Crystals of space group P-43m that contain antimony: effective hole mass and band gap

For 6 crystals of space group P-43m that contain antimony, we calculated the effective hole mass and band gap with PBEsol in SIESTA 5.4.2, and the results are listed in the table. The mean atomic mass follows from the formula of each crystal and was not calculated.

```
crystal      hole mass (mₑ)  band gap (eV)  mean atomic mass (u)
Al4Sb3As               0.18          0.829                    69
Zr4Co4BiSb3            1.34          1.058                    98
Li4Zn4SbP3             0.16          0.370                    42
Li4Zn4Sb3P             0.12          0.558                    57
Al4SbAs3               0.19          0.713                    57
Zr4Co4Bi3Sb            1.21          1.021                   112
```

The effective hole mass runs from 0.12 mₑ for Li4Zn4Sb3P up to 1.34 mₑ for Zr4Co4BiSb3. As a rule, the crystals with a larger effective hole mass also have a larger band gap, though the rule is not strict. The tendency does not hold everywhere. Take Li4Zn4SbP3 and Li4Zn4Sb3P: Li4Zn4SbP3 has the larger effective hole mass, 0.16 mₑ against 0.12 mₑ, but its band gap of 0.370 eV is smaller than the 0.558 eV of Li4Zn4Sb3P.